The table lists band gap, mean nearest-neighbour distance, ionisation energy and surface energy for 9 films with (010) faces. All values were calculated with PBE+D3 in CP2K 2026.2.

| crystal | crystal structure | film | band gap (eV) | mean nearest-neighbour distance (Å) | ionisation energy (eV) | surface energy (J/m²) |
|---|---|---|---|---|---|---|
| SrCO3(010) | Pnma | 10.3 Å | 3.61 | 1.54 | 5.993 | 1.00 |
| SiGeO4(010) | Pc | 10.2 Å | 3.31 | 1.65 | 7.981 | 1.54 |
| GeSnO4(010) | Cmmm | 10.0 Å | 0.65 | 1.96 | 7.162 | 1.27 |
| CaMgF4(010) | Cmmm | 3.6 Å | 3.68 | 2.11 | 6.848 | 0.82 |
| Hg3SeS2(010) | Cm | 6.3 Å | 0.85 | 2.56 | 5.496 | 0.36 |
| Li2AgBr3(010) | C2/m | 12.0 Å | 2.43 | 2.65 | 5.917 | 0.43 |
| ZnHg2Te3(010) | Imm2 | 20.6 Å | 0.57 | 2.71 | 4.949 | 0.26 |
| In3Sb2As(010) | Imm2 | 6.9 Å | 0.41 | 2.76 | 4.675 | 0.54 |
| GaIn2Sb3(010) | Imm2 | 13.5 Å | 0.26 | 2.76 | 4.400 | 0.53 |

The ionisation energy and the mean nearest-neighbour distance tend to move in opposite directions in this table. The tendency fails for GeSnO4(010) and SrCO3(010). The ionisation energy is 7.162 eV for GeSnO4(010) and 5.993 eV for SrCO3(010). The mean nearest-neighbour distance is 1.96 Å for GeSnO4(010) and 1.54 Å for SrCO3(010), so that of GeSnO4(010) is larger. Compare SrCO3(010) and Li2AgBr3(010). Their ionisation energy is almost equal: 5.993 eV and 5.917 eV. Their mean nearest-neighbour distance is not: 1.54 Å and 2.65 Å.